**Computed bulk moduli for a set of crystals that contain silicon**

We start with 7 crystals that contain silicon. Their bulk moduli were calculated with LDA in the unnamed plane-wave code, and the table shows the results. The mean atomic mass in the table is not a calculated result. It follows directly from the chemical formula.

| crystal | structure | bulk modulus (GPa) | mean atomic mass (u) |
|---|---|---|---|
| HfSi | Pnma | 167 | 103 |
| ZrSiTe | P4/nmm | 61 | 82 |
| RuSi | Pm-3m | 289 | 65 |
| Cu3Si | I4/mmm | 183 | 55 |
| HfSiO4 | I4_1/amd | 244 | 45 |
| SiNi | Pnma | 194 | 43 |
| BSi | P6_3mc | 129 | 19 |

Of all the crystals in the table, RuSi has the highest bulk modulus, at 289 GPa, and ZrSiTe the lowest bulk modulus, at 61 GPa. We looked for a connection between mean atomic mass and bulk modulus in these data but found none that is clear.